**Point defects in crystals that contain nickel compared by density of states near the Fermi level and outward shift of the neighbours**

VASP calculations with PBE gave the density of states near the Fermi level and outward shift of the neighbours of the 8 point defects in crystals that contain nickel in the table.

| crystal | crystal structure | defect | DOS within 0.4 eV of the Fermi level (states/eV per atom) | mean outward shift of neighbours (Å) |
|---|---|---|---|---|
| Co2NiSi6 | P-3m1 | Co vacancy, cell of 35 atoms | 0.238 | -0.064 |
| NiRuSi4 | P4/mmm | Ni vacancy, cell of 23 atoms | 0.396 | -0.069 |
| Al3Ni2 | P-3m1 | Ni-on-Al antisite (6-fold site), cell of 30 atoms | 0.413 | 0.022 |
| Al5Ni | Cmmm | Al-on-Ni antisite, cell of 36 atoms | 0.432 | 0.066 |
| SrNi2As2 | I4/mmm | As vacancy, +1.2% biaxial strain in the (001) plane, cell of 24 atoms | 0.581 | 0.565 |
| NiSbTe4 | P2/m | Ni vacancy, cell of 23 atoms | 0.608 | 0.207 |
| NiPtTe2 | P-3m1 | Te-on-Pt antisite, cell of 36 atoms | 0.621 | 0.138 |
| MnInNi2 | Heusler | In-on-Ni antisite, cell of 32 atoms | 0.655 | 0.127 |

In this table, a larger outward shift of the neighbours usually comes with a higher density of states near the Fermi level. The tendency fails for the As vacancy in SrNi2As2 compared with the In-on-Ni antisite in MnInNi2. Its outward shift of the neighbours is larger (0.565 Å against 0.127 Å), but its density of states near the Fermi level is lower (0.581 states/eV per atom against 0.655 states/eV per atom). The As vacancy in SrNi2As2 has the largest outward shift of the neighbours in the table (0.565 Å), and the Ni vacancy in NiRuSi4 has the smallest outward shift of the neighbours (-0.069 Å).